Results for crystals that contain gallium: minimum direct gaps

For 20 crystals that contain gallium, the minimum direct gaps were calculated with PBEsol using GPAW, and the results are gathered in the following table. Structural relaxation had been performed earlier with PBE, and the resulting crystal structures were used as they were. It should be kept in mind that the mean atomic mass is determined by the formula and is not an outcome of the calculations.

| crystal | minimum direct gap (eV) | mean atomic mass (u) |
|---|---|---|
| Sr2TaGaO6 (C2/m) | 3.991 | 52 |
| CaLaGaO4 (I4mm) | 3.584 | 45 |
| Al2Ga2SiO8 (C2/m) | 3.180 | 27 |
| MgGa2O4 (spinel) | 3.086 | 33 |
| ScAl2GaN4 (Pm) | 2.920 | 28 |
| Sc2AlGaO6 (Cm) | 2.733 | 28 |
| LuGaO3 (P6_3/mmc) | 2.436 | 59 |
| GaPSe4 (I-4) | 1.774 | 69 |
| GaAlP2 (R3m) | 1.706 | 40 |
| GaIn3O6 (R3) | 1.174 | 51 |
| GaInTeS (Pm) | 1.052 | 86 |
| Ga3InN4 (Cm) | 0.860 | 48 |
| Zn4GaInO7 (P6_3/mmc) | 0.850 | 43 |
| AlGaIn2N4 (Fmm2) | 0.706 | 48 |
| Ga2AsP (P3m1) | 0.675 | 61 |
| GaIn3P4 (Cm) | 0.424 | 67 |
| Sc2GaInSe6 (R3) | 0.404 | 75 |
| GaIn2P3 (P3m1) | 0.375 | 65 |
| AlGaSbP (Pmm2) | 0.294 | 62 |
| AlGa2Sb3 (Imm2) | 0.185 | 89 |

The largest minimum direct gap in the table is found for Sr2TaGaO6, namely 3.991 eV, and the smallest for AlGa2Sb3, namely 0.185 eV. Looking across the table, the mean atomic mass is mostly lower where the minimum direct gap is larger, even if this does not hold for every pair of crystals. The comparison between Sr2TaGaO6 and GaAlP2 does not fit this picture. The minimum direct gap of Sr2TaGaO6 is 3.991 eV, larger than the 1.706 eV of GaAlP2, but the mean atomic mass of Sr2TaGaO6 is higher, at 52 u compared with 40 u. Averaging the minimum direct gap separately gives 2.629 eV for the 8 crystals that contain oxygen and 0.948 eV for the rest of the table.